Calculated lattice parameter b, density and lattice parameter a of crystals of space group Cmme that contain phosphorus

Calculations with VASP at the PBE level yielded the lattice parameter b, density and lattice parameter a reported below for 6 crystals of space group Cmme that contain phosphorus.

| crystal | b (Å) | density (g/cm³) | a (Å) |
|---|---|---|---|
| BaNi2AsP | 11.9143 | 6.11 | 5.73 |
| Cu3AsP | 7.8698 | 5.91 | 7.63 |
| Cd3SbP | 9.8836 | 5.90 | 8.23 |
| Cd3AsP | 9.1876 | 5.70 | 8.78 |
| Zn3AsP | 8.3979 | 5.05 | 8.01 |
| Mg3AsP | 8.7691 | 2.60 | 8.53 |

In general, a larger lattice parameter a goes along with a lower density in this set. For Cd3SbP and Zn3AsP the tendency does not hold. With 8.23 Å, the lattice parameter a of Cd3SbP is larger than the 8.01 Å of Zn3AsP, yet its density, 5.90 g/cm³, is higher than 5.05 g/cm³. The volumes obtained with PBE usually exceed measured values slightly, and the densities are correspondingly slightly too low.